Below are calculated bulk modulus and Debye temperature for 9 crystals that contain indium. Method: PET-OMAD-S, program: UPET 0.3.1.

\begin{tabular}{lrrr}
\hline
crystal & structure & bulk modulus (GPa) & elastic Debye temperature (K) \\
\hline
Sc4InN5 & I4/mmm & 195 & 741.6 \\
Ga4InN5 & R3m & 165 & 527.6 \\
LiGaInPt & F-43m & 103 & 181.5 \\
ScInCu2W4O16 & C2 & 134 & 375.3 \\
In4Cu & Ccce & 52 & 110.3 \\
AlInS3 & R-3 & 88 & 368.6 \\
Al4GaInAs4P2 & Pmm2 & 69 & 349.0 \\
NaInSi & P4/nmm & 32 & 218.2 \\
Ga3InSb4 & R3m & 46 & 218.5 \\
\hline
\end{tabular}

The bulk modulus runs from 32 GPa for NaInSi up to 195 GPa for Sc4InN5. On the whole, bulk modulus goes up with Debye temperature: where the Debye temperature is higher, the bulk modulus tends to be higher too.

Al4GaInAs4P2 and LiGaInPt go against this. Al4GaInAs4P2 has the higher Debye temperature of the two (349.0 K against 181.5 K), yet its bulk modulus is lower: 69 GPa against 103 GPa. A further exception: NaInSi has a higher Debye temperature than In4Cu (218.2 K and 110.3 K), and still its bulk modulus of 32 GPa is lower than the 52 GPa of In4Cu.